Calculations with LDA in SIESTA provide the volume per atom, density and band gap of the 17 crystals of space group Cm compiled below. The mean atomic mass follows from the formula alone and was not calculated. LDA usually gives volumes slightly smaller than measured, and hence densities slightly too high.

```
crystal        mean atomic mass (u)  volume per atom (Å³)  density (g/cm³)  band gap (eV)
TaNb5W6                         146                16.212             14.9          0.000
CoNiPt2Ir4Si8                    94                13.568             11.5          0.000
TaNbO4                           56                11.705              8.0          0.000
Y3Ga2In3N8                       54                12.282              7.3          1.007
BaSrZrHfO6                       59                13.726              7.1          3.613
WMo3Se2S6                        68                17.666              6.4          0.682
GaIn5As5N                        86                24.366              5.9          0.000
In4Si2GeSnO14                    42                12.447              5.6          2.147
Ga3AlN4                          37                10.928              5.5          2.689
Ga2InAs3                         80                24.259              5.5          0.000
Mo2Sn2Se3S5                      69                21.185              5.4          0.000
NbMoSn2Se3S5                     69                21.726              5.2          0.000
Al2In3BAs6                       72                23.376              5.1          0.313
Al2GaBSb2As2                     66                22.696              4.8          0.257
GaIn3S4                          68                23.906              4.7          0.760
SiSn                             73                26.237              4.6          0.000
Mg5CdSe4S2                       51                24.916              3.4          2.428
```

The smallest volume per atom in the table is that of Ga3AlN4 (10.928 Å³), and the largest volume per atom is that of SiSn (26.237 Å³). The data show a tendency for the density to be lower in crystals whose volume per atom is larger. The tendency does not hold for TaNb5W6 relative to Ga3AlN4: with 16.212 Å³ against 10.928 Å³, TaNb5W6 has the larger volume per atom, but its density of 14.9 g/cm³ is higher than that of Ga3AlN4, 5.5 g/cm³. The greater density of TaNb5W6 relative to Ga3AlN4, despite its larger volume per atom, follows entirely from its mean atomic mass, 146 u compared with 37 u. A mean volume per atom of 12.626 Å³ is found for the 3 crystals that contain oxygen, against 20.237 Å³ for the rest.